The density of states near the Fermi level and distance to the site's neighbours given here for 12 point defects in crystals that contain cadmium were obtained by calculation, using PBEsol as implemented in VASP.

```
crystal     crystal structure                      defect  DOS within 0.4 eV of the Fermi level (states/eV per atom)  mean distance to neighbours (Å)
CdO                 rock salt  Al-doped, cell of 32 atoms                                                       0.04                           2.0019
Mg2CdSnSe4             P4/mmm  Ga-doped, cell of 32 atoms                                                       0.13                           2.7699
Li6ZnCd                  R-3m  Mn-doped, cell of 32 atoms                                                       0.46                           2.9040
Ca2AlCd2As                P-6  Ge-doped, cell of 36 atoms                                                       0.27                           2.9331
Cd3Pd              Cu3Au type  Pt-doped, cell of 32 atoms                                                       0.32                           2.9467
LiCd                     R-3m                    12.5% In                                                       0.35                           3.0000
Cd3Ag3Sn2                Pmm2                      25% Ga                                                       0.33                           3.0132
ScCd3                P6_3/mmc  Mn-doped, cell of 24 atoms                                                       0.57                           3.0137
Cd                        hcp                    2.78% Li                                                       0.29                           3.0402
TiCd                   P4/nmm                    5.56% Pb                                                       0.68                           3.0602
CaLaCd2               Heusler                    12.5% Sc                                                       0.76                           3.1786
SrCd                CsCl type                      25% In                                                       0.65                           3.4504
```

In most cases, a crystal whose density of states near the Fermi level is higher also has a distance to the site's neighbours that is larger, although there are exceptions. Not every pair follows the trend. Mn-doped Li6ZnCd, whose density of states near the Fermi level is higher than that of Cd with 2.78% Li (0.46 states/eV per atom versus 0.29 states/eV per atom), has a distance to the site's neighbours of 2.9040 Å, which is smaller than the 3.0402 Å found for Cd with 2.78% Li. The distance to the site's neighbours ranges from 2.0019 Å for Al-doped CdO to 3.4504 Å for SrCd with 25% In.